Computed values of lattice parameter c, mean nearest-neighbour distance and formation energy for crystals of space group P31m

This table records the lattice parameter c, mean nearest-neighbour distance and formation energy calculated for 10 crystals of space group P31m. SIESTA was used with PBEsol+D3 throughout.

| crystal | c (Å) | mean nearest-neighbour distance (Å) | formation energy (eV/atom) |
|---|---|---|---|
| Al5InN6 | 5.1138 | 1.91 | -1.4299 |
| Al2Ga3InN6 | 5.2040 | 1.93 | -0.9993 |
| AlGa3In2N6 | 5.3387 | 1.95 | -0.7188 |
| Al5InP6 | 6.4324 | 2.38 | -0.4989 |
| ZnCd5SeS5 | 6.6541 | 2.44 | -0.6950 |
| Al5InAs6 | 6.6743 | 2.47 | -0.4067 |
| Cd6SeS5 | 6.6920 | 2.51 | -0.6913 |
| Cd5HgSeS5 | 6.6936 | 2.51 | -0.6234 |
| Cd6Se5S | 6.8945 | 2.57 | -0.5607 |
| Al5InSb6 | 7.2153 | 2.68 | -0.1035 |

Of the crystals in the table, Al5InSb6 had the largest mean nearest-neighbour distance, at 2.68 Å, and Al5InN6 the smallest, at 1.91 Å. The mean nearest-neighbour distance tended to follow the lattice parameter c. Crystals whose lattice parameter c was larger generally showed a larger mean nearest-neighbour distance. Some of these crystals exist only on paper, and calculations of this kind could not show whether all of them can be made.